## A comparison of transverse speed of sound and volume per atom in crystals that contain nitrogen

Listed below are the transverse speed of sound and volume per atom of 10 crystals that contain nitrogen, as obtained from calculations at the PBEsol level with VASP. The mean atomic mass given in the table is not a calculated quantity. It follows directly from the chemical formula.

```
crystal    structure  transverse speed of sound (km/s)  mean atomic mass (u)  volume per atom (Å³)
WN2         P6_3/mmc                              4.39                 70.62                   9.4
ScTi3N4        Pm-3m                              6.12                 30.57                   9.7
Al2GaInN4     P4/mmm                              4.89                 36.82                   9.9
Sc2AlN3         Immm                              6.13                 26.49                  10.3
ZrTiCN        P4/mmm                              5.49                 41.28                  11.1
Zr2Hf3N5        Immm                              3.82                 78.80                  11.5
MgGeN2          P3m1                              4.07                 31.24                  12.0
Ga3P2N          P3m1                              3.37                 47.52                  17.1
La4AsN3        Pm-3m                              2.98                 84.07                  21.0
Sr2NCl          R-3m                              2.78                 56.17                  22.5
```

The transverse speed of sound ranges from 2.78 km/s for Sr2NCl to 6.13 km/s for Sc2AlN3. In the majority of cases, the crystals of higher transverse speed of sound are those of smaller volume per atom. One departure from the trend concerns Sc2AlN3 and WN2. With 6.13 km/s against 4.39 km/s, Sc2AlN3 has the higher transverse speed of sound, but its volume per atom (10.3 Å³) is larger than that of WN2 (9.4 Å³).